## Films that contain magnesium: mean nearest-neighbour distance and surface energy

This table gives the mean nearest-neighbour distance and surface energy of 12 films that contain magnesium as calculated with MACE-MPA-0 in MACE.

```
crystal,crystal structure,film,mean nearest-neighbour distance (Å),surface energy (J/m²)
MgIn(110),P4/mmm,6.9 Å,3.16,0.504
MgZn3Cd2O6(10-10),P31m,10.2 Å,2.00,0.698
Mg2ZnCdO4(11-20),P3m1,5.0 Å,1.97,1.012
Li2MgZrO4(100),I-4m2,10.5 Å,2.08,0.768
MgNi2P(100),Pnma,9.6 Å,2.33,1.507
Mg2Hg(100),Pnma,9.2 Å,2.94,0.599
MgZn2P2(11-20),P-3m1,9.8 Å,2.48,0.703
Mg2Zn(001),C2/c,12.4 Å,2.92,0.551
MgSn(100),Pmmn,5.3 Å,2.98,0.503
MgZn4S5(100),I-4,12.8 Å,2.29,0.832
MgCdSe2(11-20),R-3m,3.9 Å,2.58,0.318
MgTiNi2Bi2(11-20),R3m,4.3 Å,2.45,0.770
```

In most pairs of crystals, the one with the larger mean nearest-neighbour distance has the lower surface energy. The mean nearest-neighbour distance of MgNi2P(100) is larger than that of MgZn3Cd2O6(10-10), 2.33 Å compared with 2.00 Å, and still its surface energy is higher: 1.507 J/m² for MgNi2P(100), 0.698 J/m² for MgZn3Cd2O6(10-10). Another case of this kind involves MgIn(110) and MgCdSe2(11-20). Although MgIn(110) has the larger mean nearest-neighbour distance of the two, 3.16 Å compared with 2.58 Å, its surface energy of 0.504 J/m² is higher than the value of 0.318 J/m² found for MgCdSe2(11-20). Although MgNi2P(100) (2.33 Å) and MgZn4S5(100) (2.29 Å) hardly differ in mean nearest-neighbour distance, the surface energy is 1.507 J/m² for the first and 0.832 J/m² for the second. The surface energy spans from 0.318 J/m² for MgCdSe2(11-20) to 1.507 J/m² for MgNi2P(100).